Here we look at 14 crystals that contain niobium. Their mean nearest-neighbour distance, formation energy and density were calculated with PBEsol in VASP 6.6.1 and are given in the table.

```
crystal	mean nearest-neighbour distance (Å)	formation energy (eV/atom)	density (g/cm³)
TaNb5 (P-3m1)	2.8194	-0.0054	10.211
K6NbAsSe8 (R3)	2.7049	-0.9249	3.470
Ti3Nb2Al3 (P6_3/mcm)	2.6501	-0.2170	5.027
TaNbAs2 (Pm)	2.5137	-0.0451	8.965
TaNbP2 (P4/mmm)	2.5071	-0.5877	8.825
NbV5Pt2 (P-4m2)	2.4668	-0.4176	10.896
Li2NbBiS6 (R-3)	2.4493	-0.5893	4.114
Nb3CoS6 (P6_322)	2.3298	-1.1481	5.510
Zr3HfNbC3N2 (Imm2)	2.2551	-1.3107	8.471
Ta2NbN3 (R32)	2.2119	-1.3679	12.909
TaNbN2 (Pc)	2.2027	-1.3410	11.764
Ti2Nb3N5 (C2/m)	2.1276	-1.5240	7.363
Ta5NbC3N3 (Imm2)	2.0996	-0.8075	12.832
ZrNb2B6 (R-3m)	2.0097	-0.8877	6.713
```

The highest formation energy belongs to TaNb5 (−0.0054 eV/atom). The lowest formation energy belongs to Ti2Nb3N5 (−1.5240 eV/atom). The mean nearest-neighbour distance and the formation energy mostly rise together here. Not every pair fits. K6NbAsSe8 has a mean nearest-neighbour distance of 2.7049 Å and NbV5Pt2 one of 2.4668 Å, so the mean nearest-neighbour distance of K6NbAsSe8 is larger, but the formation energy of K6NbAsSe8 is lower: −0.9249 eV/atom, compared with −0.4176 eV/atom for NbV5Pt2. Zr3HfNbC3N2 and Ta5NbC3N3 are another exception: Zr3HfNbC3N2 has the larger mean nearest-neighbour distance (2.2551 Å against 2.0996 Å), yet its formation energy is lower, at −1.3107 eV/atom compared with −0.8075 eV/atom.